Table of effective hole mass and band gap for crystals of space group P-42_1m

The table below lists the effective hole mass and band gap of 11 crystals of space group P-42_1m, calculated with PBE in Quantum ESPRESSO 7.5. The mean atomic mass in the table is not a calculated result but follows directly from the chemical formula.

```
crystal	mean atomic mass (u)	hole mass (mₑ)	band gap (eV)
ZrTiO4	33.85	2.621	2.330
HfSiO4	45.10	2.255	3.218
ZrHfO4	55.62	2.032	3.772
HfGeO4	52.52	1.979	2.284
TiSiO4	23.32	1.942	1.614
HfSnO4	60.20	1.788	2.387
TiGeO4	30.75	1.740	1.488
HgWTeO6	67.56	1.728	2.299
WSe3	105.19	1.550	0.577
PbBrCl	107.52	1.238	2.844
Mg2Zn2TeSe2S	62.12	0.423	1.721
```

ZrTiO4 tops the table for effective hole mass with 2.621 mₑ, while Mg2Zn2TeSe2S comes last with 0.423 mₑ. Sorting the table by mean atomic mass shows the effective hole mass generally decreasing, with some exceptions.

Compare ZrHfO4 with TiGeO4: the former has the higher mean atomic mass, at 55.62 u against 30.75 u, but its effective hole mass of 2.032 mₑ is larger than the 1.740 mₑ of TiGeO4. For the 8 entries that contain oxygen, the mean effective hole mass comes to 2.011 mₑ. For all other entries it is 1.070 mₑ. The band gaps from PBE should be read as typically smaller than the measured ones.